## Table of distance to the site's neighbours, change in volume per atom and maximum gap near the Fermi level for point defects in crystals that contain oxygen

Calculated values of the distance to the site's neighbours, change in volume per atom and maximum gap near the Fermi level follow for 10 point defects in crystals that contain oxygen. The method is LAK, and the program is VASP.

\begin{tabular}{lrrrrr}
\hline
crystal & crystal structure & defect & mean distance to neighbours (Å) & change in volume (\%) & max. gap near the Fermi level (eV) \\
\hline
BaSrTi2O6 & I4mm & Sb-doped, cell of 30 atoms & 1.9863 & 1.135 & 2.64 \\
Mg2SiO4 & spinel & 12.5\% Ga & 1.8717 & 1.695 & 5.84 \\
TaNbO5 & P2/m & W-doped, cell of 28 atoms & 1.9509 & -0.887 & 2.28 \\
LiTaO3 & R3c & 12.5\% Hf & 2.0735 & 0.986 & 4.46 \\
ZnO & rock salt & 12.5\% Y & 2.2719 & 9.114 & 1.39 \\
LiNbO2 & P6\_3/mmc & 25\% Se & 2.6462 & 20.156 & 0.83 \\
Li2ZrTeO6 & R3 & 12.5\% Pb & 2.3704 & 6.890 & 1.65 \\
SrWO4 & I4\_1/a & Mo-doped, cell of 24 atoms & 1.7829 & -0.165 & 4.42 \\
WMoO6 & P4/n & H-doped, cell of 32 atoms & 1.7179 & 1.066 & 1.15 \\
SnO2 & P4\_2/mnm & Ge-doped, cell of 24 atoms & 2.3258 & 7.201 & 1.25 \\
\hline
\end{tabular}

The change in volume per atom and the distance to the site's neighbours tend to rise together. An exception: Mg2SiO4 with 12.5% Ga, with a larger change in volume per atom than LiTaO3 with 12.5% Hf (1.695 % against 0.986 %), has a distance to the site's neighbours of 1.8717 Å, which is smaller than the 2.0735 Å of LiTaO3 with 12.5% Hf. Averaged over the 3 crystals that contain lithium, the change in volume per atom is 9.344 %. Averaged over the others, it is 2.737 %.